## Calculated surface energy and mean nearest-neighbour distance of films with (11-20) faces that contain nitrogen

We calculated the surface energy and mean nearest-neighbour distance for 15 films with (11-20) faces that contain nitrogen using PET-OMAD-S in UPET, and the results are gathered in the table.

```
crystal          crystal structure   film  surface energy (J/m²)  mean nearest-neighbour distance (Å)
AlGaAsN(11-20)                 R3m  3.6 Å                    0.3                                1.975
B2PN(11-20)                    R3m  5.8 Å                    0.4                                1.571
GaBSbN(11-20)                 P3m1  5.2 Å                    0.4                                1.765
CdGeN2(11-20)                 P3m1  8.2 Å                    0.7                                1.909
AlBN2(11-20)                  P3m1  7.1 Å                    1.1                                1.592
MgSnN2(11-20)                 P3m1  6.8 Å                    1.4                                2.010
AlGaInN3(11-20)               P3m1  9.9 Å                    1.6                                1.915
WN(11-20)                  WC type  8.5 Å                    1.9                                2.113
MoN(11-20)                 WC type  7.2 Å                    2.1                                2.095
TaWN2(11-20)                 P-6m2  7.2 Å                    2.5                                2.106
ZrHfN2(11-20)                P-6m2  6.2 Å                    2.5                                2.118
Ta2N(11-20)                  P-31m  5.3 Å                    3.1                                2.067
TaN(11-20)                 WC type  7.3 Å                    3.1                                2.124
Hf2CN(11-20)                  R-3m  8.1 Å                    3.3                                2.166
Ti4C3N(11-20)                 R-3m  7.6 Å                    3.7                                2.047
```

- Of all entries, Hf2CN(11-20) has the largest mean nearest-neighbour distance (2.166 Å) and B2PN(11-20) has the smallest mean nearest-neighbour distance (1.571 Å).
- Crystals with a higher surface energy tend to have a larger mean nearest-neighbour distance as well, though the trend has exceptions.
- There are exceptions, Ti4C3N(11-20) among them. Its surface energy (3.7 J/m²) is higher than that of ZrHfN2(11-20) (2.5 J/m²), while its mean nearest-neighbour distance (2.047 Å) is smaller than that of ZrHfN2(11-20) (2.118 Å).